The densities of states near the Fermi level reported here for 12 crystals of the Cu3Au type are calculated values. They were obtained with SIESTA 5.4.2, using LDA. The geometries were not relaxed in these calculations but had been optimized earlier with PBE. The mean atomic mass is not a calculated quantity. It follows directly from the chemical formula.

| crystal | mean atomic mass (u) | DOS within 0.2 eV of the Fermi level (states/eV per atom) |
|---|---|---|
| NiPt3 | 161.0 | 1.7 |
| MnPt3 | 160.0 | 0.9 |
| AgSb3 | 118.3 | 0.6 |
| AgAs3 | 83.2 | 0.6 |
| YIn3 | 108.3 | 0.4 |
| FeNi3 | 58.0 | 0.8 |
| Ni3Pt | 92.8 | 1.8 |
| VAg3 | 93.6 | 0.7 |
| VPd3 | 92.6 | 1.2 |
| VZn3 | 61.8 | 0.5 |
| FeCo3 | 58.2 | 1.2 |
| FePd3 | 93.8 | 0.9 |

A systematic dependence of the mean atomic mass on the density of states near the Fermi level cannot be identified from these data. Averaged over the 3 crystals that contain platinum, the density of states near the Fermi level is 1.5 states/eV per atom. For the other crystals, the average is 0.8 states/eV per atom. Of the crystals listed, Ni3Pt has the highest density of states near the Fermi level (1.8 states/eV per atom) and YIn3 the lowest density of states near the Fermi level (0.4 states/eV per atom).